Crystals of space group P3m1 compared by lattice parameter a and effective electron mass

Below are the lattice parameter a and effective electron mass of 15 crystals of space group P3m1. They come from PBEsol+D3 calculations in SIESTA.

| crystal | a (Å) | electron mass (mₑ) |
|---|---|---|
| NaLiS2 | 4.1998 | 0.52 |
| Al4Te2SeS | 3.8633 | 0.45 |
| CdPbI4 | 4.2985 | 0.43 |
| ZnPbI4 | 4.1670 | 0.40 |
| Al2InP3 | 3.9593 | 0.33 |
| SnSeS | 3.7567 | 0.28 |
| MgCd2S3 | 4.0663 | 0.17 |
| CdZnS2 | 3.9268 | 0.15 |
| MgZnSe2 | 4.0930 | 0.13 |
| MgCd2Se3 | 4.2485 | 0.10 |
| AlIn2N3 | 3.3875 | 0.08 |
| ZnCdTe2 | 4.4287 | 0.08 |
| Al2InAs3 | 4.1093 | 0.07 |
| GaIn3Se3S | 3.9204 | 0.07 |
| Al2InSb3 | 4.4349 | 0.06 |

No clear trend connects the effective electron mass with the lattice parameter a in this set. For effective electron mass, NaLiS2 stands at the top with 0.52 mₑ. Al2InSb3 stands at the bottom with 0.06 mₑ. In the series Al2InP3 0.33 mₑ, Al2InAs3 0.07 mₑ, Al2InSb3 0.06 mₑ, one element moves down its group. The effective electron mass falls at each step.